I calculated the maximum gap near the Fermi level, substitution energy and distance to the site's neighbours of 6 nickel-doped crystals with PBEsol, using Quantum ESPRESSO, and collected the results in the table below.

```json
[
  {"crystal": "CrF3", "crystal structure": "R-3c", "defect": "Ni-doped, cell of 32 atoms", "max. gap near the Fermi level (eV)": 0.862, "substitution energy (eV)": 3.7, "mean distance to neighbours (Å)": 1.949},
  {"crystal": "ZrO2", "crystal structure": "P2_1/c", "defect": "Ni-doped, cell of 24 atoms", "max. gap near the Fermi level (eV)": 2.325, "substitution energy (eV)": 10.1, "mean distance to neighbours (Å)": 2.082},
  {"crystal": "Rh2O3", "crystal structure": "R-3c", "defect": "Ni-doped, cell of 40 atoms", "max. gap near the Fermi level (eV)": 0.355, "substitution energy (eV)": -0.3, "mean distance to neighbours (Å)": 2.015},
  {"crystal": "MgZn3O4", "crystal structure": "I-42m", "defect": "Ni-doped, cell of 32 atoms", "max. gap near the Fermi level (eV)": 0.375, "substitution energy (eV)": 2.5, "mean distance to neighbours (Å)": 1.946},
  {"crystal": "SrTiO3", "crystal structure": "cubic perovskite", "defect": "Ni-doped, cell of 40 atoms", "max. gap near the Fermi level (eV)": 0.464, "substitution energy (eV)": 8.1, "mean distance to neighbours (Å)": 1.893},
  {"crystal": "PtP2", "crystal structure": "Pa-3", "defect": "Ni-doped, cell of 24 atoms", "max. gap near the Fermi level (eV)": 0.474, "substitution energy (eV)": 1.2, "mean distance to neighbours (Å)": 2.301}
]
```

Most crystals with a higher substitution energy also come out with a larger maximum gap near the Fermi level. This does not hold for Ni-doped MgZn3O4 and Ni-doped PtP2: Ni-doped MgZn3O4 has the higher substitution energy of the two, 2.5 eV against 1.2 eV, and still the smaller maximum gap near the Fermi level, 0.375 eV against 0.474 eV. In this table Ni-doped ZrO2 reaches the largest maximum gap near the Fermi level, 2.325 eV, while Ni-doped Rh2O3 has the smallest maximum gap near the Fermi level, 0.355 eV.

For the defects, the charge is zero and the reference for exchanged atoms is the pure elements.